What follows are the calculated shortest interatomic distance and volume per atom of 13 crystals with the fcc structure. The method was PBEsol, and the program was the unnamed code.

| crystal | shortest distance (Å) | volume per atom (Å³) |
|---|---|---|
| Ni | 2.449 | 10.38 |
| Zn | 2.714 | 14.13 |
| Yb | 3.584 | 32.55 |
| Rh | 2.673 | 13.50 |
| Sb | 3.334 | 26.19 |
| Pt | 2.772 | 15.04 |
| Ir | 2.709 | 14.05 |
| W | 2.828 | 15.97 |
| Pd | 2.740 | 14.55 |
| Sc | 3.219 | 23.61 |
| Cu | 2.519 | 11.32 |
| Sr | 4.188 | 51.93 |
| Ba | 4.353 | 58.59 |

Sorting the crystals by volume per atom puts them in exactly the same order as sorting them by shortest interatomic distance. There is no exception. The shortest interatomic distance is largest for Ba (4.353 Å) and smallest for Ni (2.449 Å).